## Crystals of two elements: band gap and mean nearest-neighbour distance

For 11 crystals of two elements we computed the band gap and mean nearest-neighbour distance with PBE+D3 in VASP, and the results are collected in the table. The mean atomic mass is not a calculated property here. It is taken straight from the composition given by the formula.

```
crystal  structure  band gap (eV)  mean atomic mass (u)  mean nearest-neighbour distance (Å)
Au2Bi     P6_3/mmc           0.00                200.97                                 2.88
Bi3Sb           Pm           0.00                187.17                                 3.03
InSe           R3m           0.22                 96.90                                 2.67
GaSe         P-6m2           0.72                 74.35                                 2.46
InN      rock salt           0.00                 64.41                                 2.34
SnS2     CdI2 type           1.39                 60.94                                 2.59
SnO2      I4_1/amd           1.38                 50.24                                 2.08
CaS      rock salt           2.33                 36.07                                 2.83
BeCl2    CdI2 type           5.82                 26.64                                 2.26
BeCl2     fluorite           1.93                 26.64                                 2.58
SiC       wurtzite           2.29                 20.05                                 1.89
```

A lower mean atomic mass is usually found in the crystals with a larger band gap, although not in every case. The tendency does not hold for InSe and InN. The band gap of InSe is larger, 0.22 eV compared with 0.00 eV, but its mean atomic mass, 96.90 u, is higher than that of InN, 64.41 u.

Measured band gaps are usually larger than those obtained with PBE+D3.